## Calculated values: change in volume per atom and distance to the site's neighbours of point defects in crystals that contain gallium

Listed below are the change in volume per atom and distance to the site's neighbours of 15 point defects in crystals that contain gallium. All values were calculated with PBE in the unnamed plane-wave code.

```
crystal      crystal structure                                                                 defect  change in volume (%)  mean distance to neighbours (Å)
Sc2GaInN4                 P3m1                                             Se-doped, cell of 32 atoms                 4.868                           2.5725
Ga2TeS2                 I4_1md                                             Pb-doped, cell of 30 atoms                 3.716                           2.8432
Ga5As2P3                   R3m                                             Pb-doped, cell of 30 atoms                 3.336                           2.7160
AlGa3O6                     R3                                             Sn-doped, cell of 40 atoms                 3.020                           2.1531
GaN                   wurtzite  Sb-doped, +0.75% biaxial strain in the (0001) plane, cell of 36 atoms                 2.006                           2.2389
GaInP2                  Pmn2_1   Sn-doped, −2.25% biaxial strain in the (001) plane, cell of 32 atoms                 1.727                           2.5730
ScGa2N3                 P6_3mc                                                               6.25% Cd                 1.466                           2.2097
Al3GaO6                     Cm                                             Si-doped, cell of 40 atoms                 1.444                           1.6669
Al2Ga3In3N8                 Cm                                             Ge-doped, cell of 32 atoms                 1.232                           1.9753
Al2Ga3InN6                  Cm                                              O-doped, cell of 36 atoms                 0.948                           2.0175
AlGa3In2N6                P3m1                                              C-doped, cell of 36 atoms                 0.690                           1.9985
GaIn3O6                     R3                                              N-doped, cell of 40 atoms                 0.522                           2.1936
GaB5As6                     Cm                                             Se-doped, cell of 36 atoms                 0.344                           2.1559
AlGaInN3                    Cm                                             Si-doped, cell of 36 atoms                -2.103                           1.8042
Y2Al2GaInN6                 P1                                                                 25% Ti                -2.254                           1.9592
```

- In the table, the largest change in volume per atom belongs to Se-doped Sc2GaInN4 (4.868 %) and the smallest change in volume per atom to Y2Al2GaInN6 with 25% Ti (-2.254 %).
- The crystals with a larger change in volume per atom mostly also have a larger distance to the site's neighbours.
- Against this tendency, Si-doped Al3GaO6 has a larger change in volume per atom than Se-doped GaB5As6 (1.444 % and 0.344 %) and still a smaller distance to the site's neighbours (1.6669 Å and 2.1559 Å).
- A pair with similar change in volume per atom but clearly different distance to the site's neighbours is ScGa2N3 with 6.25% Cd (1.466 %, 2.2097 Å) and Si-doped Al3GaO6 (1.444 %, 1.6669 Å).
- For the 7 crystals that contain aluminium, the mean change in volume per atom is 0.425 %, compared with 2.248 % for the rest.